### Films with (001) faces compared by surface energy, density of states near the Fermi level and work function

This entry covers 14 films with (001) faces. Their surface energy, density of states near the Fermi level and work function were calculated with PBE, using VASP.

| crystal | crystal structure | film | surface energy (J/m²) | DOS within 0.2 eV of the Fermi level (states/eV per atom) | work function (eV) |
|---|---|---|---|---|---|
| V2Cl(001) | C222 | 5.7 Å | 3.8 | 2.42 | 4.6 |
| Tc(001) | fcc | 21.3 Å | 2.9 | 1.17 | 4.5 |
| Ir(001) | fcc | 11.6 Å | 2.8 | 1.00 | 5.5 |
| NbW(001) | P2_1/m | 21.2 Å | 2.7 | 0.77 | 3.7 |
| Zr2Ag(001) | I4/mmm | 12.1 Å | 2.3 | 1.43 | 3.7 |
| CrCoSi2(001) | P2_1 | 9.1 Å | 2.1 | 0.60 | 3.9 |
| Ta2NbGe6(001) | C222 | 6.8 Å | 1.8 | 0.95 | 4.3 |
| Ti3Al2Cu(001) | P2/m | 20.4 Å | 1.7 | 0.98 | 4.4 |
| Cu(001) | fcc | 21.7 Å | 1.4 | 0.30 | 4.5 |
| NbC(001) | rock salt | 13.4 Å | 1.4 | 0.34 | 3.7 |
| WO2(001) | P4_2/mnm | 5.4 Å | 1.2 | 0.19 | 3.8 |
| PdAs2(001) | Pa-3 | 9.1 Å | 0.7 | 0.46 | 4.9 |
| CaAg(001) | Cmcm | 11.7 Å | 0.7 | 0.70 | 3.1 |
| In(001) | bcc | 17.2 Å | 0.4 | 0.49 | 3.6 |

Sorting by surface energy roughly sorts by density of states near the Fermi level in the same direction. The match is not exact. Cu(001) and CaAg(001) do not fit the tendency. The surface energy is 1.4 J/m² for Cu(001) and 0.7 J/m² for CaAg(001). The density of states near the Fermi level is 0.30 states/eV per atom for Cu(001) and 0.70 states/eV per atom for CaAg(001), so the density of states near the Fermi level of Cu(001) is lower. One more exception comes from WO2(001) and In(001). Although the surface energy of WO2(001) is higher at 1.2 J/m², compared with 0.4 J/m² for In(001), the density of states near the Fermi level of WO2(001) is lower at 0.19 states/eV per atom, compared with 0.49 states/eV per atom for In(001). The surface energy ranges from 0.4 J/m² for In(001) to 3.8 J/m² for V2Cl(001).